Using SIESTA 5.4.2, PBEsol calculations were carried out for 11 crystals that contain nitrogen. The table holds their calculated effective electron mass and band gap.

| crystal | structure | electron mass (mₑ) | band gap (eV) |
|---|---|---|---|
| MgHfAl4N6 | Cm | 0.985 | 3.60 |
| YAl7N8 | P3m1 | 1.000 | 2.57 |
| Ga2InBN4 | Cm | 0.190 | 1.10 |
| Li12WMoN8 | P-4m2 | 2.708 | 2.84 |
| ScAl3N4 | C2/m | 0.712 | 2.11 |
| NaLi3ScNbN4 | Pm | 0.468 | 0.69 |
| Y2AlN3 | R3 | 0.315 | 2.51 |
| Sc3In5N8 | Cmm2 | 0.210 | 1.04 |
| Sc2AlInN4 | I-4m2 | 0.441 | 1.37 |
| Sc2AlIn2N5 | C2/m | 0.492 | 1.50 |
| ScAl2N3 | Cm | 0.772 | 2.57 |

Crystals with a larger effective electron mass mostly had a larger band gap as well. Against this, NaLi3ScNbN4 had a larger effective electron mass than Ga2InBN4 (0.468 mₑ and 0.190 mₑ), while its band gap was smaller (0.69 eV and 1.10 eV). Across the table, the band gap ranged from 0.69 eV for NaLi3ScNbN4 to 3.60 eV for MgHfAl4N6. Averaged over the 4 crystals that contain indium, the band gap was 1.25 eV, against 2.41 eV for the rest.